The table lists the work function and surface energy of 12 films with (10-11) faces, which I calculated with PBE in GPAW 26.7.0.

```
crystal          crystal structure    film  work function (eV)  surface energy (J/m²)
Rh(10-11)                      hcp   8.3 Å               5.078                   2.07
Cu(10-11)                      hcp   9.8 Å               4.585                   1.38
NbFe6Ge6(10-11)             P6/mmm   7.7 Å               4.521                   1.37
CaAl2Ge2(10-11)              P-3m1  13.0 Å               4.170                   0.86
Mg3Cd(10-11)              P6_3/mmc  14.9 Å               3.817                   0.73
Zn(10-11)                      hcp   8.3 Å               4.189                   0.68
IrTe2(10-11)             CdI2 type   8.6 Å               4.862                   0.54
NaIn2(10-11)                P6/mmm  13.8 Å               3.384                   0.33
Bi(10-11)                     R-3m  18.9 Å               4.252                   0.32
In(10-11)                     R-3m  11.5 Å               3.753                   0.32
Sb(10-11)                     R-3m  10.8 Å               4.517                   0.29
Te(10-11)                   P3_221   8.4 Å               4.620                   0.27
```

Of all entries, Rh(10-11) shows the highest surface energy, at 2.07 J/m², while the lowest surface energy belongs to Te(10-11), at 0.27 J/m². In this table I see no clear relation between the work function and the surface energy. NbFe6Ge6(10-11) and Sb(10-11) have nearly the same work function (4.521 eV and 4.517 eV) but clearly different surface energies (1.37 J/m² and 0.29 J/m²).